# Calculated interlayer binding energy, layer spacing and density of states near the Fermi level for sheets that contain tellurium

We calculated the interlayer binding energy, layer spacing and density of states near the Fermi level of 12 sheets that contain tellurium with PBE+D3(BJ), using GPAW 26.7.0. The results are shown in the table below.

```
crystal	form	binding energy of the two layers (J/m²)	layer spacing (Å)	DOS within 0.2 eV of the Fermi level (states/eV per atom)
Tl2GePbTe2	turned 180°, Te over Pb	0.38	12.12	0.099
HfTeSe	turned 180°, Te over Se	0.29	7.03	0.211
ZrTeSe	turned 180°, Se over Te	0.31	6.98	0.241
HfTe2	turned 180°, Te over Hf	0.45	6.75	0.288
PtTe2	parallel, Te over a deeper Te	0.74	5.17	0.299
ZrTe2	parallel, Te over Te	0.32	7.37	0.322
HfTeS	parallel, S over Te	0.28	7.10	0.323
Ge2P2Te	parallel, P over Ge	0.51	10.47	0.386
In2Te3	parallel, Te over Te	0.24	10.80	0.420
TiTeSe	turned 180°, Se over Te	0.36	6.90	0.428
Pt2TeS	parallel, S over Pt	0.68	6.84	0.574
TaTeS	turned 180°, S over Te	0.43	6.88	0.765
```

Among these crystals, the density of states near the Fermi level is highest for TaTeS, where it reaches 0.765 states/eV per atom. It is lowest for Tl2GePbTe2, at 0.099 states/eV per atom. In this table, the density of states near the Fermi level and the layer spacing do not seem to be related in any clear way.